### Films with (0001) faces and their calculated density of states near the Fermi level and mean nearest-neighbour distance

This table gives the density of states near the Fermi level and mean nearest-neighbour distance of 14 films with (0001) faces as calculated with PBE in VASP 6.6.1.

```
crystal	crystal structure	film	DOS within 0.2 eV of the Fermi level (states/eV per atom)	mean nearest-neighbour distance (Å)
Zn(0001)	hcp	14.8 Å	0.203	2.66
Mg3Au(0001)	P6_3/mmc	17.1 Å	0.344	2.77
Cu2Ag(0001)	–	7 Å, Cu at the surface	0.353	2.72
Mg3Cd(0001)	P6_3/mmc	12.7 Å	0.421	3.13
Re(0001)	P6_3/mmc	15.7 Å	0.646	2.69
Tc(0001)	hcp	13.2 Å	0.811	2.61
NbMo2(0001)	CdI2 type	14.0 Å	0.819	2.67
Tl(0001)	hcp	5.6 Å	0.947	3.57
Ag2Rh(0001)	–	14 Å, Rh at the surface	1.027	2.86
FeAg2(0001)	–	14 Å, Fe at the surface	1.051	2.82
Cs(0001)	hcp	17.6 Å	1.260	5.45
Ti(0001)	P6/mmm	4.7 Å	1.748	2.60
Ni(0001)	hcp	16.3 Å	2.086	2.48
Lu(0001)	hcp	5.5 Å	2.782	3.30
```

In these data the mean nearest-neighbour distance does not follow the density of states near the Fermi level in any evident way. In the density of states near the Fermi level column, the top value is found for Lu(0001) and the bottom value for Zn(0001), 2.782 states/eV per atom and 0.203 states/eV per atom respectively.